Calculated with r2SCAN in the unnamed plane-wave code, the Poisson's ratio, static permittivity and refractive index of 6 crystals that contain silicon are collected in the table below.

| crystal | structure | Poisson's ratio | static relative permittivity | long-wavelength refractive index |
|---|---|---|---|---|
| ZrSiC2 | P6_3mc | 0.422 | 17.66 | 3.49 |
| ZnSiP2 | I-42d | 0.236 | 11.22 | 3.08 |
| SiO2 | rutile | 0.206 | 10.55 | 1.80 |
| Mg2SiSnN4 | I-4 | 0.274 | 8.91 | 2.19 |
| SiO2 | P3_121 | 0.084 | 4.47 | 1.54 |
| SiO2 | I-42d | 0.063 | 3.77 | 1.47 |

By and large, refractive index increases along with Poisson's ratio across these crystals. Compare Mg2SiSnN4 with ZnSiP2. The Poisson's ratio of Mg2SiSnN4 is higher (0.274 against 0.236), yet its refractive index (2.19) is lower than that of ZnSiP2 (3.08). Mean Poisson's ratio: 0.118 for the 3 crystals that contain oxygen, 0.311 for all others.